**Computed ionisation energy, electron affinity, surface energy and band gap of films with (010) faces**

Using VASP 6.6.1 and r2SCAN, the ionisation energy, electron affinity, surface energy and band gap were calculated for 13 films with (010) faces. The results are tabulated below.

| crystal | crystal structure | film | ionisation energy (eV) | electron affinity (eV) | surface energy (J/m²) | band gap (eV) |
|---|---|---|---|---|---|---|
| CuAgS(010) | Cmcm | 6.7 Å | 5.048 | 4.275 | 0.4 | 0.8 |
| KClO3(010) | P2_1/m | 5.6 Å | 7.203 | 0.989 | 0.2 | 6.2 |
| InAlN2(010) | Cm | 6.6 Å | 5.497 | 4.016 | 1.8 | 1.5 |
| HfGeO4(010) | Cmmm | 9.9 Å | 7.279 | 5.806 | 1.5 | 1.5 |
| MgSiN2(010) | Pna2_1 | 16.2 Å | 5.665 | 2.073 | 2.2 | 3.6 |
| Ga2InAs3(010) | Imm2 | 18.7 Å | 5.115 | 4.185 | 0.7 | 0.9 |
| YNbO4(010) | Imm2 | 6.6 Å | 6.962 | 2.309 | 0.8 | 4.7 |
| In3BiS6(010) | P2_1/m | 3.9 Å | 6.347 | 4.089 | 0.3 | 2.3 |
| Cu2SiSe3(010) | Cc | 11.6 Å | 5.298 | 4.814 | 0.4 | 0.5 |
| BiSI(010) | Pnma | 8.4 Å | 6.303 | 3.882 | 0.3 | 2.4 |
| AlGa3As2P2(010) | Cm | 5.9 Å | 5.548 | 4.902 | 0.9 | 0.6 |
| Zr2HfTiO8(010) | Cmmm | 6.8 Å | 7.645 | 3.776 | 0.8 | 3.9 |
| Ge2TeSe(010) | Cm | 10.1 Å | 5.046 | 4.117 | 0.3 | 0.9 |

The ionisation energies and band gaps broadly follow each other: where the ionisation energy is higher, the band gap is mostly larger too. One departure concerns HfGeO4(010) and MgSiN2(010). The ionisation energy is 7.279 eV for HfGeO4(010) and 5.665 eV for MgSiN2(010), while the band gap is 1.5 eV and 3.6 eV respectively, so the band gap of HfGeO4(010) is smaller despite the higher ionisation energy.

A further exception is Cu2SiSe3(010) compared with Ge2TeSe(010): the ionisation energy of Cu2SiSe3(010) is higher (5.298 eV against 5.046 eV), yet its band gap is smaller (0.5 eV against 0.9 eV). The ionisation energies range from 5.046 eV for Ge2TeSe(010) to 7.645 eV for Zr2HfTiO8(010). Of the crystals in the table, 4 contain oxygen. Their mean ionisation energy is 7.272 eV, while that of the rest is 5.541 eV.